Calculations with PET-OMAD-S+D3(BJ) in UPET give the volume per atom, elastic constant C44 and Young's modulus of 10 crystals that contain zinc. The table collects the results.

| crystal | structure | volume per atom (Å³) | C44 (GPa) | Young's modulus (GPa) |
|---|---|---|---|---|
| Zn2NCl | R3m | 15.679 | 3.39 | 40.3 |
| Mg2ZnCdS4 | P3m1 | 21.571 | 14.91 | 49.9 |
| ZnGeN2 | R-3m | 9.256 | 65.10 | 298.3 |
| Zn2SiGeP4 | I-4 | 18.668 | 66.50 | 128.1 |
| Zn2NCl | P3m1 | 15.696 | 3.97 | 41.8 |
| Zn4SeS3 | P3m1 | 19.400 | 25.92 | 83.1 |
| Mg2ZnCdTe4 | P3m1 | 30.946 | 10.45 | 34.9 |
| Zn5TeS4 | R3m | 20.198 | 24.95 | 78.0 |
| Zn2BeSeS2 | I-4m2 | 17.868 | 46.74 | 96.4 |
| Zn2PBr | R3m | 21.964 | 8.70 | 46.9 |

At the top of the range lies Zn2SiGeP4, with an elastic constant C44 of 66.50 GPa. At the bottom lies Zn2NCl (R3m), with 3.39 GPa. The elastic constant C44 and the Young's modulus tend to rise together. Where the elastic constant C44 is higher, the Young's modulus is mostly higher too. Mg2ZnCdTe4 is an exception. Its elastic constant C44 is higher than that of Zn2NCl (P3m1) (10.45 GPa against 3.97 GPa). Yet its Young's modulus, 34.9 GPa, is lower than that of Zn2NCl (P3m1), 41.8 GPa.